# Calculated elastic constant C12 and elastic constant C13 for crystals of space group P4/mmm

The table holds calculated elastic constant C12 and elastic constant C13. It covers 14 crystals of space group P4/mmm. The calculations used PBEsol in CP2K.

| crystal | C12 (GPa) | C13 (GPa) |
|---|---|---|
| LiSb | 4.94 | 21 |
| GeSnTeSe | 54.17 | 5 |
| Sr2TiPbO6 | 69.79 | 68 |
| Sn2SN | 74.35 | 42 |
| BaTaNO2 | 109.70 | 100 |
| PtGeTeSe | 114.84 | 27 |
| CuPd2Sn | 129.65 | 133 |
| Al2CoRu | 132.98 | 141 |
| TiNiSi2 | 175.77 | 116 |
| HfTaC2 | 192.96 | 114 |
| NbRu | 215.14 | 206 |
| TiCo2Ir | 228.84 | 197 |
| TaVC2 | 234.51 | 116 |
| NbCo2Ru | 244.01 | 205 |

The elastic constant C12 and the elastic constant C13 tend to rise together. A higher elastic constant C12 usually comes with a higher elastic constant C13. Compare HfTaC2 and CuPd2Sn. The elastic constant C12 of HfTaC2 is higher: 192.96 GPa against 129.65 GPa. But its elastic constant C13 is lower: 114 GPa against 133 GPa. Split the table. The 3 crystals that contain cobalt average 201.94 GPa in elastic constant C12. The others average 125.07 GPa. NbCo2Ru has the highest elastic constant C12 in the table, 244.01 GPa. LiSb has the lowest elastic constant C12, 4.94 GPa.